# Computed values for crystals that contain tellurium: density of states near the Fermi level and Fermi velocity

Listed below are 7 crystals that contain tellurium with their density of states near the Fermi level and Fermi velocity, as computed with PBE in PySCF 2.15.1. Do not count the mean atomic mass among the results. You can work it out from the formula.

| crystal | mean atomic mass (u) | DOS within 0.2 eV of the Fermi level (states/eV per atom) | mean Fermi velocity (×10⁵ m/s) |
|---|---|---|---|
| Cd2TeS (P4/mmm) | 96.12 | 0.24 | 4.79 |
| Cd2TeSe (P-6m2) | 107.85 | 0.15 | 3.78 |
| AgTe2Se (I4/mmm) | 110.51 | 0.39 | 8.85 |
| PbTe (CsCl type) | 167.40 | 0.59 | 6.43 |
| Zn2TeSe (P-6m2) | 84.33 | 0.22 | 5.11 |
| GaAuTeSe (P4/mmm) | 118.32 | 0.39 | 10.16 |
| Hg2TeS (P4/mmm) | 140.21 | 0.51 | 6.21 |

In this set, GaAuTeSe has the highest Fermi velocity: 10.16 ×10⁵ m/s. Cd2TeSe lies at the other end, with 3.78 ×10⁵ m/s. Now compare Fermi velocity and density of states near the Fermi level. Crystals with a higher Fermi velocity mostly have a higher density of states near the Fermi level as well. This is a tendency, not a strict rule. The trend does not hold for every pair. Compare GaAuTeSe with PbTe. The Fermi velocity of GaAuTeSe is 10.16 ×10⁵ m/s, that of PbTe is 6.43 ×10⁵ m/s. But the density of states near the Fermi level of GaAuTeSe is lower, at 0.39 states/eV per atom against 0.59 states/eV per atom.